### Volume per atom and density of crystals that contain magnesium from calculation

Calculations with B3PW91 in VASP supplied the volume per atom and density shown here for 7 crystals that contain magnesium.

| crystal | volume per atom (Å³) | density (g/cm³) |
|---|---|---|
| MgHfN2 (R-3m) | 11.152 | 8.6 |
| MgGeBi2 (I-42d) | 34.502 | 6.2 |
| MgZrN2 (R-3m) | 11.434 | 5.2 |
| Mg2PbS3 (P-3m1) | 20.558 | 4.7 |
| MgGeN2 (I-42d) | 11.744 | 4.4 |
| MgTiN2 (R-3m) | 9.727 | 4.3 |
| MgSiAs2 (I-42d) | 23.513 | 3.6 |

At 34.502 Å³, the volume per atom of MgGeBi2 is the largest listed. MgTiN2 sits at the other end with 9.727 Å³. Between volume per atom and density, the table shows no evident link. In g/cm³, density equals 1.6605 times the mean atomic mass in u divided by the volume per atom in Å³. Crystals that contain nitrogen, 4 in all, reach a mean volume per atom of 11.014 Å³. The remaining ones come to 26.191 Å³. For MgTiN2 9.727 Å³, MgZrN2 11.434 Å³, MgHfN2 11.152 Å³, where one element moves down its group, the volume per atom does not move consistently one way.